Results for crystals of space group Pm-3m: bulk modulus and heat capacity at 300 K

We calculated the bulk modulus and heat capacity at 300 K of 14 crystals of space group Pm-3m with PBEsol, using Quantum ESPRESSO, and collect the results here.

| crystal | bulk modulus (GPa) | isobaric heat capacity at 300 K (J/(K·mol of atoms)) |
|---|---|---|
| HfNb3C4 | 304.8 | 18.7 |
| Hf3NbC4 | 274.3 | 19.0 |
| Sc3SnB | 88.8 | 21.8 |
| ZrIn3N4 | 183.2 | 22.3 |
| Ca4SeS3 | 59.0 | 23.7 |
| Sr4SeS3 | 51.1 | 24.3 |
| Y3PbS4 | 88.0 | 24.3 |
| Ba4SeS3 | 44.9 | 24.6 |
| Sn3PbTe4 | 47.7 | 25.6 |
| Pb4SeS3 | 57.9 | 25.6 |
| Sn3PbSe4 | 57.5 | 25.9 |
| Rb3KBr4 | 14.4 | 26.1 |
| Cs3RbI4 | 10.3 | 26.4 |
| Rb4ICl3 | 14.2 | 26.6 |

The heat capacity at 300 K spans from 18.7 J/(K·mol of atoms) for HfNb3C4 to 26.6 J/(K·mol of atoms) for Rb4ICl3. The bulk modulus and the heat capacity at 300 K tend to move in opposite directions, so a higher bulk modulus usually comes with a lower heat capacity at 300 K.

One exception is Sn3PbSe4, with a bulk modulus of 57.5 GPa and a heat capacity at 300 K of 25.9 J/(K·mol of atoms), compared with Ba4SeS3, with a bulk modulus of 44.9 GPa and a heat capacity at 300 K of 24.6 J/(K·mol of atoms). Its bulk modulus is higher, but its heat capacity at 300 K is higher. Along Ca4SeS3 23.7 J/(K·mol of atoms), Sr4SeS3 24.3 J/(K·mol of atoms), Ba4SeS3 24.6 J/(K·mol of atoms), where one element moves down its group and the rest stays the same, the heat capacity at 300 K goes up at every step.